Point defects in crystals that contain tin: substitution energy, distance to the site's neighbours and change in volume per atom

Below are 8 point defects in crystals that contain tin with their substitution energy, distance to the site's neighbours and change in volume per atom. Each value was computed in UPET 0.3.1 at the PET-OMat-S level.

```
crystal,crystal structure,defect,substitution energy (eV),mean distance to neighbours (Å),change in volume (%)
Si3Sn2C5,P3m1,"B-doped, cell of 30 atoms",1.053,2.0281,1.46
Au2PdSn3,R-3c,"Ag-doped, cell of 24 atoms",0.875,2.9116,1.36
TiNiSn,half-Heusler,"La-doped, cell of 24 atoms",0.817,2.7308,4.79
Si7Sn,P3m1,"P-doped, cell of 32 atoms",0.261,2.3982,-0.37
SnS,Pnma,"Be-doped, cell of 32 atoms",-0.377,2.0399,-0.05
Fe3Sn,Fm-3m,"As-doped, cell of 32 atoms",-0.648,2.4387,-1.71
SnS2,I4_1/amd,"Ta-doped, cell of 24 atoms",-1.409,2.4817,-0.04
SiGe2Sn3N8,Pm,"V-doped, cell of 42 atoms",-2.127,1.8586,-0.99
```

The substitution energy spans from −2.127 eV for V-doped SiGe2Sn3N8 to 1.053 eV for B-doped Si3Sn2C5. In most cases, where the substitution energy is higher, the change in volume per atom is larger. P-doped Si7Sn goes against this. Its substitution energy is higher than that of Ta-doped SnS2 (0.261 eV against −1.409 eV). Yet its change in volume per atom is smaller (−0.37 % against −0.04 %). Each defect is neutral. Its energy counts atoms as exchanged with the pure elements.